Gathered in the table are 9 crystals of two elements, together with their Fermi velocities as calculated with VASP using optB88-vdW. The crystal structures used here had previously been relaxed with PBEsol. Unlike the other entries, the mean atomic mass is taken from the formula rather than from the calculations.

| crystal | mean Fermi velocity (×10⁵ m/s) | mean atomic mass (u) |
|---|---|---|
| In3Cu (C2/m) | 10.403 | 102.00 |
| In3Pd (I4/mmm) | 10.070 | 112.72 |
| WMo2 (Fmmm) | 7.417 | 125.25 |
| NbN (NiAs type) | 4.633 | 53.46 |
| CuIr (R-3m) | 3.820 | 127.88 |
| MoN (NiAs type) | 3.528 | 54.98 |
| NbN (wurtzite) | 3.229 | 53.46 |
| TiCo (CsCl type) | 3.174 | 53.40 |
| Cr2Al (I4/mmm) | 2.750 | 43.66 |

- Cr2Al has the lowest Fermi velocity in the table, 2.750 ×10⁵ m/s, whereas that of In3Cu, 10.403 ×10⁵ m/s, is the highest.
- The data suggest that the Fermi velocity is generally higher in crystals whose mean atomic mass is higher.
- One pair that goes against it is CuIr and In3Cu. Although CuIr has the higher mean atomic mass, 127.88 u compared with 102.00 u, its Fermi velocity of 3.820 ×10⁵ m/s is lower than the 10.403 ×10⁵ m/s of In3Cu.